Crystals of space group P2/m, calculated maximum atomic spin moment and density of states near the Fermi level

This record gives calculated maximum atomic spin moment and density of states near the Fermi level for 8 crystals of space group P2/m. The calculations were run in VASP with r2SCAN. All calculations used structures previously relaxed at the rev-vdW-DF2 level. The mean atomic mass was not a result of the calculations. It followed from the chemical formula.

```
crystal   mean atomic mass (u)  max. spin moment of an atom (μB)  DOS within 0.2 eV of the Fermi level (states/eV per atom)
NbFeTe4                  109.9                               2.5                                                       0.57
NbFeSe4                   77.4                               2.3                                                       0.55
HfVTe2S2                  91.5                               1.5                                                       0.42
VPtS4                     62.4                               1.3                                                       0.42
ReSnSe4                  103.5                               1.5                                                       0.41
NbFeS4                    46.2                               1.2                                                       0.39
CrPtS4                    62.6                               2.8                                                       0.38
TaCrTe4                  123.9                               3.1                                                       0.26
```

A higher mean atomic mass mostly went together with a larger maximum atomic spin moment. Against the tendency, ReSnSe4 shows a higher mean atomic mass than CrPtS4 (103.5 u vs. 62.6 u), while its maximum atomic spin moment is smaller (1.5 μB vs. 2.8 μB). The largest maximum atomic spin moment in the table belonged to TaCrTe4, at 3.1 μB, and the smallest to NbFeS4, at 1.2 μB. For NbFeS4 1.2 μB, NbFeSe4 2.3 μB, NbFeTe4 2.5 μB, with one element moving down its group, each step gave a higher maximum atomic spin moment.